The mean nearest-neighbour distance, maximum zone-centre phonon frequency without LO shift and minimum optical phonon frequency shown here for 9 crystals that contain oxygen come from PET-OMat-S calculations run in UPET 0.3.1.

| crystal | structure | mean nearest-neighbour distance (Å) | max. phonon at Γ, no LO shift (cm⁻¹) | min. optical phonon at Γ (cm⁻¹) |
|---|---|---|---|---|
| YCoO3 | R-3c | 1.98 | 627.0 | −32.3 |
| Mg2VMnO6 | P4/mmm | 2.00 | 755.5 | −240.0 |
| InAgO2 | R-3m | 2.13 | 563.6 | 79.2 |
| NbMoO5 | I4mm | 1.90 | 908.8 | −529.2 |
| Ba2TiSnO6 | P4/mmm | 2.19 | 689.2 | −311.6 |
| Mo2GeSnO8 | P4/mmm | 2.16 | 629.7 | −112.8 |
| HfO2 | Pa-3 | 2.11 | 678.0 | −110.8 |
| MnPbO4 | Cmmm | 1.98 | 632.4 | 24.5 |
| SrMnO3 | P6_3/mmc | 2.09 | 667.6 | −72.0 |

The minimum optical phonon frequency ranges from −529.2 cm⁻¹ for NbMoO5 up to 79.2 cm⁻¹ for InAgO2. Crystals with a higher minimum optical phonon frequency tend to have a lower maximum zone-centre phonon frequency without LO shift. SrMnO3 and Mo2GeSnO8 go against the trend. With −72.0 cm⁻¹ against −112.8 cm⁻¹, SrMnO3 has the higher minimum optical phonon frequency, yet its maximum zone-centre phonon frequency without LO shift of 667.6 cm⁻¹ is higher than the 629.7 cm⁻¹ of Mo2GeSnO8. The table uses negative numbers for imaginary frequencies. If one appears, the structure as shown is not a stable one.